The table below lists the band gaps of 8 crystals of two elements, calculated with r2SCAN+rVV10 in the unnamed code. The mean atomic mass is determined by the formula and does not depend on the calculations.

| crystal | band gap (eV) | mean atomic mass (u) |
|---|---|---|
| Tl2S (P-3m1) | 0.0 | 147 |
| CuI (R-3m) | 0.1 | 95 |
| SrTe (CsCl type) | 0.8 | 108 |
| MoS2 (R3m) | 1.1 | 53 |
| AlP (zinc blende) | 1.9 | 29 |
| TiO2 (Pbca) | 2.7 | 27 |
| SrO2 (I4/mmm) | 3.4 | 40 |
| SrCl2 (R3m) | 4.8 | 53 |

If the crystals are compared in pairs, the one with the higher mean atomic mass usually has the smaller band gap. Compare SrCl2 with AlP: SrCl2 has the higher mean atomic mass (53 u against 29 u) but the larger band gap (4.8 eV against 1.9 eV). SrCl2 has the largest band gap in the table, at 4.8 eV, whereas the smallest band gap belongs to Tl2S, at 0.0 eV.